### Point defects in crystals that contain aluminium compared by density of states near the Fermi level and defect formation energy

Take 11 point defects in crystals that contain aluminium. Their density of states near the Fermi level and defect formation energy were worked out with PBE in VASP 6.6.1, and that is what the table shows.

| crystal | crystal structure | defect | DOS within 0.4 eV of the Fermi level (states/eV per atom) | defect formation energy (eV) |
|---|---|---|---|---|
| Zn3Al5Au4 | P-42m | Al vacancy (site 1 of 4), cell of 23 atoms | 0.34 | 1.42 |
| AlIr | P3m1 | C interstitial, −3% biaxial strain in the (0001) plane, cell of 33 atoms | 0.47 | 1.79 |
| Ti4AlInC2 | P-6m2 | Al-on-Ti antisite (site 1 of 2), cell of 32 atoms | 0.40 | 1.83 |
| AlMo3 | Pm-3n | Mo-on-Al antisite, cell of 32 atoms | 0.54 | 0.83 |
| Al7Cu | Cmmm | Al vacancy (next to 11 Al and 1 Cu), cell of 31 atoms | 0.39 | 0.58 |
| Al4CuRh | I422 | Al vacancy, cell of 23 atoms | 0.42 | 1.56 |
| Al13Os4 | C2/m | Al vacancy (site 4 of 7), cell of 33 atoms | 0.33 | 0.77 |
| Mo2AlC | P6_3/mmc | Al vacancy, cell of 31 atoms | 0.56 | 2.32 |
| Al4CuRu | P4/mmm | Ru-on-Cu antisite, cell of 24 atoms | 0.35 | -1.54 |
| Ti4Al7Pt | Pmmm | Ti vacancy (next to 10 Al and 2 Ti), cell of 23 atoms | 0.61 | 2.01 |
| TiAl4Cu | I-4m2 | Cu vacancy, cell of 23 atoms | 0.45 | 1.04 |

There is a tendency here: where the defect formation energy is higher, the density of states near the Fermi level is usually higher too. The tendency does not hold for every pair. The Al-on-Ti antisite in Ti4AlInC2 has the higher defect formation energy (1.83 eV against 0.83 eV for the Mo-on-Al antisite in AlMo3), yet its density of states near the Fermi level of 0.40 states/eV per atom is lower than that of the Mo-on-Al antisite in AlMo3, at 0.54 states/eV per atom. We see the same kind of exception again with the Al vacancy in Zn3Al5Au4 and the Al vacancy in Al7Cu. Here the Al vacancy in Zn3Al5Au4 has the higher defect formation energy, 1.42 eV against 0.58 eV for the Al vacancy in Al7Cu, so you might expect its density of states near the Fermi level to follow, but the density of states near the Fermi level of the Al vacancy in Zn3Al5Au4 is lower, at 0.34 states/eV per atom compared with 0.39 states/eV per atom. Of the crystals here, 4 contain copper. Their mean defect formation energy is 0.41 eV, against 1.57 eV for the others. All the defects are neutral, with energies taken for atoms exchanged with the pure elements.